# Volume per atom and band gap across crystals of space group Pm

The table lists the volume per atom and band gap of 9 crystals of space group Pm, calculated with PBE in VASP. The mean atomic mass is not a result of the calculations but follows from the formula.

| crystal | mean atomic mass (u) | volume per atom (Å³) | band gap (eV) |
|---|---|---|---|
| Cd8TeSe3S4 | 87.0 | 28.62 | 0.17 |
| AlGaSb2N4 | 49.5 | 15.03 | 0.52 |
| WSiGe | 94.9 | 14.56 | 0.00 |
| Cu3Ag2PdSn2 | 93.8 | 16.53 | 0.00 |
| MgZn3Cd2O6 | 45.1 | 11.71 | 0.28 |
| TiTaTe2Se2 | 107.0 | 27.30 | 0.00 |
| CoPdPt2Si4 | 83.5 | 14.34 | 0.00 |
| MgScGaSnN4 | 39.2 | 13.77 | 1.14 |
| SrZrSnPbO6 | 60.1 | 14.48 | 2.36 |

We split the table: the 3 crystals that contain tin average 1.17 eV in band gap, the others 0.16 eV. The mean atomic mass and the band gap largely move in opposite directions. SrZrSnPbO6 and MgZn3Cd2O6 go against this tendency: SrZrSnPbO6 has the higher mean atomic mass (60.1 u against 45.1 u), yet its band gap is larger (2.36 eV against 0.28 eV).